For 10 point defects in crystals that contain oxygen, the maximum shift of a host atom and gap between filled and empty levels were calculated with PBE using SIESTA 5.4.2, and the values are given below.

| crystal | crystal structure | defect | max. shift of a host atom (Å) | gap between filled and empty levels (eV) |
|---|---|---|---|---|
| Li3VO4 | Pmn2_1 | Li-on-V antisite, cell of 32 atoms | 1.597 | 2.21 |
| MgAlInO4 | R3m | O interstitial, cell of 29 atoms | 0.836 | 1.91 |
| ZrO2 | P4_2/nmc | Zr vacancy, cell of 23 atoms | 0.372 | 0.30 |
| Zr2HfTiO8 | I-4 | Zr interstitial, cell of 25 atoms | 0.286 | 0.23 |
| TiSn3O8 | Cmmm | Sn vacancy (site 1 of 2), cell of 23 atoms | 0.590 | 0.14 |
| CdO | rock salt | Cu interstitial, cell of 33 atoms | 0.385 | 0.00 |
| PbSb2O6 | P-31m | Sb vacancy, cell of 26 atoms | 0.247 | 0.00 |
| WO3 | P-42_1m | Li interstitial, cell of 33 atoms | 0.216 | 0.00 |
| Zn2SnO4 | spinel | Zn-on-Sn antisite, cell of 28 atoms | 0.052 | 0.00 |
| Li16Nb2N8O | R-3 | Li vacancy (next to 6 Li, 3 N and 1 O), cell of 26 atoms | 0.281 | 0.00 |

Crystals with a larger gap between filled and empty levels tend to have a larger maximum shift of a host atom as well. One exception is given by the Zr vacancy in ZrO2, whose gap between filled and empty levels (0.30 eV) is larger than that of the Sn vacancy in TiSn3O8 (0.14 eV) while its maximum shift of a host atom (0.372 Å) is smaller than that of the Sn vacancy in TiSn3O8 (0.590 Å).